### Computed change in volume per atom and maximum gap near the Fermi level for gallium-doped crystals

For 14 gallium-doped crystals, the change in volume per atom and maximum gap near the Fermi level were calculated with PBEsol using VASP, and the results are collected in the table below.

| crystal | crystal structure | defect | change in volume (%) | max. gap near the Fermi level (eV) |
|---|---|---|---|---|
| Si3GeO8 | Immm | Ga-doped, cell of 36 atoms | 2.28 | 3.62 |
| Zn3CdTe2Se2 | Pm | Ga-doped, cell of 32 atoms | 1.14 | 0.53 |
| ZnSiN2 | R3m | Ga-doped, cell of 28 atoms | 0.89 | 0.88 |
| ScAlO3 | R32 | Ga-doped, cell of 40 atoms | 0.75 | 4.24 |
| AlBN2 | R3m | Ga-doped, cell of 28 atoms | 0.59 | 2.99 |
| SiGe | zinc blende | Ga-doped, cell of 32 atoms | 0.33 | 0.40 |
| Zn4HgTe5 | I-4 | Ga-doped, cell of 40 atoms | 0.12 | 0.70 |
| Al2PbS4 | Cccm | Ga-doped, cell of 28 atoms | 0.05 | 2.60 |
| AlCdAsSe | R3m | Ga-doped, cell of 28 atoms | 0.04 | 0.92 |
| InAlSb2 | P3m1 | Ga-doped, −1% biaxial strain in the (0001) plane, cell of 36 atoms | −0.04 | 0.32 |
| Mg2Cd2Te3S | Pmm2 | Ga-doped, cell of 32 atoms | −0.09 | 1.01 |
| SiGe2SnO8 | C2/m | Ga-doped, cell of 48 atoms | −1.08 | 2.04 |
| SiGeSnN4 | Cc | Ga-doped, cell of 28 atoms | −1.77 | 1.67 |
| MgZnSnSe4 | I-4 | Ga-doped, cell of 35 atoms | −2.24 | 0.85 |

The largest change in volume per atom in the table belongs to Ga-doped Si3GeO8, at 2.28 %, while the smallest is that of Ga-doped MgZnSnSe4, at −2.24 %. No clear connection between the change in volume per atom and the maximum gap near the Fermi level can be discerned in these data.